**Crystals that contain cadmium, calculated refractive index, band gap and formation energy**

The refractive index, band gap and formation energy shown here for 15 crystals that contain cadmium are calculated values. Quantum ESPRESSO was used, with PBE+D3(BJ) as the method.

| crystal | long-wavelength refractive index | band gap (eV) | formation energy (eV/atom) |
|---|---|---|---|
| CdF2 (fluorite) | 1.687 | 2.9 | −2.1851 |
| Mg2CdCl6 (P-31m) | 1.762 | 4.2 | −1.7492 |
| Mg2CdCl6 (C2/m) | 1.763 | 4.2 | −1.7488 |
| MgCdCl4 (P2/m) | 1.785 | 3.8 | −1.5944 |
| MgCd2Cl6 (P-31m) | 1.818 | 3.8 | −1.4814 |
| CdCl2 (R-3m) | 1.864 | 3.5 | −1.2200 |
| CdCl2 (P-4m2) | 1.785 | 2.9 | −1.1354 |
| CdBr2 (R-3m) | 2.039 | 2.7 | −1.0826 |
| CdCl2 (fluorite) | 2.093 | 1.6 | −1.0212 |
| CdSnBr6 (R3) | 2.090 | 1.7 | −0.9678 |
| Cd2I3Cl (R-3m) | 2.185 | 1.9 | −0.9330 |
| ZnCdI2Br2 (Pmm2) | 2.074 | 1.9 | −0.9234 |
| CdI2 (P6_3mc) | 2.341 | 2.2 | −0.8808 |
| CdGeBr6 (R3) | 2.192 | 1.3 | −0.8324 |
| CdHgI2Br2 (Pmm2) | 2.229 | 1.4 | −0.7536 |

Of all crystals in the table, CdF2 has the lowest refractive index (1.687) and CdI2 the highest (2.341). Crystals with a higher formation energy tend to have a higher refractive index as well. An exception is found for ZnCdI2Br2 and CdCl2 (fluorite): the formation energy of ZnCdI2Br2 is higher (−0.9234 eV/atom against −1.0212 eV/atom), yet its refractive index is lower (2.074 against 2.093). The 4 crystals that contain iodine have a mean refractive index of 2.207, the others one of 1.898.